The maximum atomic spin moment and defect formation energy of tin vacancies

Using VASP and PBEsol, we obtained the maximum atomic spin moment and defect formation energy of 14 tin vacancies, listed in the table that follows.

| crystal | crystal structure | defect | max. spin moment of an atom (μB) | defect formation energy (eV) |
|---|---|---|---|---|
| ZnSnO3 | R32 | Sn vacancy, cell of 39 atoms | 0.3 | 9.84 |
| K4SnTe4 | P-43m | Sn vacancy, cell of 35 atoms | 0.3 | 3.44 |
| BaSnO3 | cubic perovskite | Sn vacancy, cell of 34 atoms | 0.3 | 10.67 |
| Ba3ZrSn2O9 | P4/mmm | Sn vacancy, cell of 29 atoms | 0.4 | 11.03 |
| SiGeSn2O8 | I-4 | Sn vacancy (8-fold site), cell of 23 atoms | 0.4 | 11.21 |
| GeSn3O8 | Cmmm | Sn vacancy (site 1 of 2), cell of 23 atoms | 0.5 | 11.71 |
| SnO2 | I4_1/amd | Sn vacancy, cell of 29 atoms | 0.5 | 12.29 |
| Sn3N4 | Fd-3m | Sn vacancy (4-fold site), cell of 27 atoms | 0.5 | 8.06 |
| LiAlSn2O6 | R3 | Sn vacancy (site 1 of 2), cell of 39 atoms | 0.5 | 9.96 |
| Si2SnN4 | Cc | Sn vacancy, cell of 27 atoms | 0.5 | 7.23 |
| GeSnO4 | Pmn2_1 | Sn vacancy, cell of 23 atoms | 0.6 | 11.63 |
| Ge3Sn3N8 | Pm | Sn vacancy (site 1 of 3), cell of 27 atoms | 0.6 | 8.35 |
| HfGeSn2O8 | Immm | Sn vacancy, cell of 23 atoms | 0.7 | 11.41 |
| Na4SnO4 | P-1 | Sn vacancy, cell of 35 atoms | 0.8 | 10.52 |

Comparing the maximum atomic spin moment with the defect formation energy, no clear trend emerges across these crystals. Of the crystals listed, 10 contain oxygen. Their defect formation energy averages 11.03 eV, against 6.77 eV for the remaining ones. The defects considered here are neutral. Their energies are given for atoms exchanged with the pure elements.